The table below collects the formation energy and volume per atom of 11 crystals of four elements, all of which were calculated at the PBEsol level with VASP 6.6.1.

| crystal | structure | formation energy (eV/atom) | volume per atom (Å³) |
|---|---|---|---|
| GaAgTeS | Aem2 | -0.306 | 25.2 |
| Al3SbAsP | C222_1 | -0.331 | 24.0 |
| Al3Ga3PN5 | Cm | -0.795 | 12.3 |
| TaNbAl2O8 | Immm | -2.935 | 10.3 |
| Ca2TiMn2O8 | C2/m | -2.594 | 11.7 |
| Ni5PtSi4Ge2 | Pm | -0.451 | 12.4 |
| Ca2ScVO6 | P4/mmm | -2.909 | 11.8 |
| Y2GaInN4 | R3m | -0.889 | 12.6 |
| AlSbAsP | Cm | -0.057 | 24.0 |
| Ga2In2Sb3As | Amm2 | -0.096 | 30.0 |
| ZrTi2GeO8 | Pm | -2.805 | 17.1 |

The largest volume per atom in the set belongs to Ga2In2Sb3As (30.0 Å³), and the smallest to TaNbAl2O8 (10.3 Å³). On the whole, the volume per atom and the formation energy rise together: where the volume per atom is larger, the formation energy is usually higher too. A counterexample is provided by ZrTi2GeO8, whose volume per atom is larger than that of Al3Ga3PN5 (17.1 Å³ against 12.3 Å³) while its formation energy is lower (-2.805 eV/atom against -0.795 eV/atom). For the 3 crystals that contain arsenic, the mean volume per atom comes to 26.0 Å³, and for the remaining crystals to 14.2 Å³.